Crystals that contain tellurium: calculated longitudinal speed of sound and transverse speed of sound

Using GPAW at the LDA level, we calculated the longitudinal speed of sound and transverse speed of sound of 8 crystals that contain tellurium. The results are tabulated below.

```json
[
  {"crystal": "ZnHg3Te4", "structure": "P-4m2", "longitudinal speed of sound (km/s)": 3.05, "transverse speed of sound (km/s)": 1.479},
  {"crystal": "Cd3HgTe2Se2", "structure": "Pmm2", "longitudinal speed of sound (km/s)": 3.29, "transverse speed of sound (km/s)": 1.500},
  {"crystal": "GaTe", "structure": "rock salt", "longitudinal speed of sound (km/s)": 3.72, "transverse speed of sound (km/s)": 1.911},
  {"crystal": "Mg4TeSe3", "structure": "P-43m", "longitudinal speed of sound (km/s)": 4.34, "transverse speed of sound (km/s)": 2.024},
  {"crystal": "CaAgTeF", "structure": "P4/nmm", "longitudinal speed of sound (km/s)": 4.11, "transverse speed of sound (km/s)": 2.153},
  {"crystal": "CeTe", "structure": "CsCl type", "longitudinal speed of sound (km/s)": 3.79, "transverse speed of sound (km/s)": 2.182},
  {"crystal": "Mg3TeS2", "structure": "P3m1", "longitudinal speed of sound (km/s)": 4.97, "transverse speed of sound (km/s)": 2.322},
  {"crystal": "CuBTe2", "structure": "I-42d", "longitudinal speed of sound (km/s)": 4.77, "transverse speed of sound (km/s)": 2.709}
]
```

Of the crystals listed, CuBTe2 has the highest transverse speed of sound (2.709 km/s) and ZnHg3Te4 the lowest (1.479 km/s). There is a broad tendency for a higher transverse speed of sound to go with a higher longitudinal speed of sound. For CeTe and Mg4TeSe3 the pattern is reversed: CeTe has the higher transverse speed of sound (2.182 km/s vs 2.024 km/s) but the lower longitudinal speed of sound (3.79 km/s vs 4.34 km/s).